Listed below are 8 crystals that contain oxygen together with their volume per atom, formation energy and minimum direct gap, as calculated with WC in ABINIT.

```
crystal           structure  volume per atom (Å³)  formation energy (eV/atom)  minimum direct gap (eV)
TiSnO3     cubic perovskite                11.866                       -2.29                     1.07
MgZn2O3               P-3m1                 9.581                       -1.84                     1.95
TiSnO3                 P4mm                12.914                       -2.36                     2.19
AlBiO3     cubic perovskite                10.594                       -2.11                     1.93
Ba2ZrTiO6             Fm-3m                13.537                       -3.29                     2.33
Ca2MgO3               P-3m1                12.118                       -2.90                     4.41
Ba2MgO3               P-3m1                16.787                       -2.36                     2.29
AlBiO3                 P4mm                11.691                       -2.15                     2.40
```

- As a rule, crystals with a larger volume per atom tend to have a lower formation energy, though the tendency is not strict.
- Compare Ba2MgO3 with Ca2MgO3. Although Ba2MgO3 has the larger volume per atom (16.787 Å³ versus 12.118 Å³), its formation energy of -2.36 eV/atom is higher than that of Ca2MgO3, which is -2.90 eV/atom.
- The formation energy is highest for MgZn2O3 (-1.84 eV/atom) and lowest for Ba2ZrTiO6 (-3.29 eV/atom).